### Calculated surface energy, mean nearest-neighbour distance, work function and band gap of films that contain boron

Listed here are 8 films that contain boron with their surface energy, mean nearest-neighbour distance, work function and band gap, calculated at the LDA level using CP2K.

| crystal | crystal structure | film | surface energy (J/m²) | mean nearest-neighbour distance (Å) | work function (eV) | band gap (eV) |
|---|---|---|---|---|---|---|
| ZrB12(001) | Fm-3m | 11.1 Å | 4.17 | 1.73 | 5.528 | 0.0 |
| CoB(001) | Pnma | 7.8 Å | 3.84 | 1.89 | 5.294 | 0.0 |
| B6P(10-11) | R-3m | 9.5 Å | 3.68 | 1.74 | 5.930 | 0.0 |
| Co2MoB4(100) | Immm | 6.0 Å | 3.60 | 1.89 | 5.527 | 0.0 |
| MoB(110) | I4_1/amd | 6.6 Å | 3.24 | 1.98 | 5.214 | 0.0 |
| LaB6(110) | Pm-3m | 5.8 Å | 3.20 | 1.85 | 5.208 | 0.0 |
| BAs(110) | zinc blende | 5.1 Å | 1.90 | 2.02 | 5.595 | 0.0 |
| CaGeBP(100) | P4/nmm | 8.0 Å | 0.81 | 2.17 | 3.858 | 0.0 |

ZrB12(001) has the highest surface energy in the table, at 4.17 J/m², while CaGeBP(100) has the lowest, at 0.81 J/m². As a tendency, the mean nearest-neighbour distance and the surface energy run in opposite directions: the crystals whose mean nearest-neighbour distance is larger mostly have a surface energy that is lower. CoB(001) does not fit this tendency: its mean nearest-neighbour distance is larger than that of LaB6(110) (1.89 Å against 1.85 Å), yet its surface energy is higher (3.84 J/m² against 3.20 J/m²).